**Results for crystals with the hcp structure: volume per atom and density**

This table holds volume per atom and density for 10 crystals with the hcp structure. The values come from RPBE calculations run in VASP.

```
crystal	volume per atom (Å³)	density (g/cm³)
Na	39.8	1.0
Ca	44.7	1.5
Re	15.1	20.5
Rb	101.4	1.4
Hf	23.0	12.9
Rh	14.4	11.9
Y	34.1	4.3
Pb	33.0	10.4
Ir	14.8	21.6
Os	14.4	21.9
```

Crystals with a larger volume per atom mostly have a lower density. Re and Rh go against this. The volume per atom is 15.1 Å³ for Re and 14.4 Å³ for Rh, while the density is 20.5 g/cm³ for Re and 11.9 g/cm³ for Rh, so Re has the higher density despite its larger volume per atom. Density is mean atomic mass over volume per atom, so the heavier atoms of Re (186.2 u against 102.9 u for Rh) make it denser than Rh despite its larger volume per atom.